This table lists the surface energy, ionisation energy, electron affinity and minimum direct gap of 11 films that contain gallium. All values were calculated with PBE in VASP 6.6.1.

| crystal | crystal structure | film | surface energy (J/m²) | ionisation energy (eV) | electron affinity (eV) | minimum direct gap (eV) |
|---|---|---|---|---|---|---|
| AlGa3SbAs3(11-20) | P3m1 | 8.3 Å | 0.4 | 5.052 | 3.910 | 1.3 |
| GaInSb2(11-20) | P3m1 | 6.8 Å | 0.3 | 4.888 | 4.325 | 1.0 |
| GaIn2Sb3(010) | Imm2 | 13.8 Å | 0.4 | 4.432 | 4.188 | 0.2 |
| Ga5Sb4As(100) | Imm2 | 6.5 Å | 0.5 | 4.671 | 4.483 | 0.4 |
| AlGa2As3(100) | Imm2 | 6.1 Å | 0.7 | 5.126 | 4.775 | 0.9 |
| Al4GaAs2P3(100) | Imm2 | 7.9 Å | 0.8 | 5.518 | 4.172 | 1.4 |
| GaCuAsBr(11-20) | R3m | 8.1 Å | 0.3 | 5.186 | 3.841 | 1.3 |
| AlGaSbP(11-20) | P3m1 | 8.3 Å | 0.4 | 5.061 | 3.878 | 1.2 |
| LiGaO2(110) | P4/mmm | 8.5 Å | 0.2 | 5.699 | 4.986 | 1.1 |
| AlGaIn3As3N2(010) | Cm | 3.9 Å | 0.3 | 5.400 | 3.653 | 2.0 |
| GaInS3(010) | Cm | 7.6 Å | 0.1 | 6.250 | 4.572 | 1.7 |

- Crystals with a larger minimum direct gap tend to have a higher ionisation energy as well.
- Compare AlGa3SbAs3(11-20) with LiGaO2(110). The minimum direct gap is 1.3 eV for AlGa3SbAs3(11-20) and 1.1 eV for LiGaO2(110). By the tendency, you would expect the opposite of what we find: the ionisation energy of AlGa3SbAs3(11-20) is lower, 5.052 eV against 5.699 eV.
- The 5 crystals that contain antimony have a mean minimum direct gap of 0.8 eV. For the others the mean is 1.4 eV.